The following table gathers 8 films with (11-20) faces, together with their surface energy, mean nearest-neighbour distance and electron affinity as calculated at the PBE level in Quantum ESPRESSO.

```json
[
  {"crystal": "ScZnInO4(11-20)", "crystal structure": "R3m", "film": "5.2 Å", "surface energy (J/m²)": 1.04, "mean nearest-neighbour distance (Å)": 1.9789, "electron affinity (eV)": 3.7},
  {"crystal": "Na2TaNbO6(11-20)", "crystal structure": "R-3", "film": "8.3 Å", "surface energy (J/m²)": 1.01, "mean nearest-neighbour distance (Å)": 2.0014, "electron affinity (eV)": 3.9},
  {"crystal": "AlBAs2(11-20)", "crystal structure": "R3m", "film": "3.7 Å", "surface energy (J/m²)": 0.41, "mean nearest-neighbour distance (Å)": 2.1096, "electron affinity (eV)": 4.0},
  {"crystal": "Zn5Se2S3(11-20)", "crystal structure": "R3m", "film": "5.9 Å", "surface energy (J/m²)": 0.37, "mean nearest-neighbour distance (Å)": 2.3348, "electron affinity (eV)": 3.7},
  {"crystal": "Ga4InAs2P3(11-20)", "crystal structure": "R3m", "film": "6.0 Å", "surface energy (J/m²)": 0.61, "mean nearest-neighbour distance (Å)": 2.4173, "electron affinity (eV)": 4.7},
  {"crystal": "Cd2TeSe(11-20)", "crystal structure": "P3m1", "film": "6.8 Å", "surface energy (J/m²)": 0.20, "mean nearest-neighbour distance (Å)": 2.6835, "electron affinity (eV)": 3.9},
  {"crystal": "Pb2TeS(11-20)", "crystal structure": "R-3m", "film": "4.4 Å", "surface energy (J/m²)": 0.16, "mean nearest-neighbour distance (Å)": 2.8137, "electron affinity (eV)": 3.3},
  {"crystal": "GeSn2Pb3(11-20)", "crystal structure": "P3m1", "film": "7.1 Å", "surface energy (J/m²)": 0.25, "mean nearest-neighbour distance (Å)": 2.9103, "electron affinity (eV)": 4.0}
]
```

For this set of crystals, the surface energy neither rises nor falls in any recognisable way with the electron affinity. As for the electron affinity, the two ends of the range are marked by Ga4InAs2P3(11-20) with 4.7 eV and by Pb2TeS(11-20) with 3.3 eV.